**Table of work function and density of states near the Fermi level for films with (001) faces that contain germanium**

The table below lists work function and density of states near the Fermi level for 9 films with (001) faces that contain germanium, calculated with PBE in VASP. These calculations start from structures relaxed earlier with PBEsol.

| crystal | crystal structure | film | work function (eV) | DOS within 0.2 eV of the Fermi level (states/eV per atom) |
|---|---|---|---|---|
| ZrTiSiGe(001) | P2_1/m | 13.6 Å | 2.818 | 0.701 |
| ZrSiGe(001) | C2/c | 4.5 Å | 3.605 | 0.683 |
| TiRuGe(001) | P4/nmm | 18.2 Å | 3.857 | 0.445 |
| Ge3Sn4(001) | C2/m | 18.4 Å | 4.145 | 0.471 |
| ZrGe(001) | rock salt | 5.4 Å | 4.299 | 0.416 |
| WSiGe(001) | Cmcm | 11.5 Å | 4.330 | 0.630 |
| Ti3Mo2Ge10(001) | – | 11 Å, Mo at the surface | 4.456 | 0.734 |
| CoPdSiGe(001) | P2_1 | 4.7 Å | 4.621 | 0.791 |
| Ir2GeO6(001) | – | 10 Å, Ge at the surface | 5.923 | 0.438 |

The work function is largest for Ir2GeO6(001), with 5.923 eV, and smallest for ZrTiSiGe(001), with 2.818 eV. Sorting by work function does not bring the densities of states near the Fermi level into any recognisable order. Averaged over the 3 crystals that contain zirconium, the work function is 3.574 eV. For the rest it is 4.555 eV. Although ZrGe(001) and WSiGe(001) share nearly the same work function (4.299 eV, 4.330 eV), they differ clearly in density of states near the Fermi level (0.416 states/eV per atom, 0.630 states/eV per atom).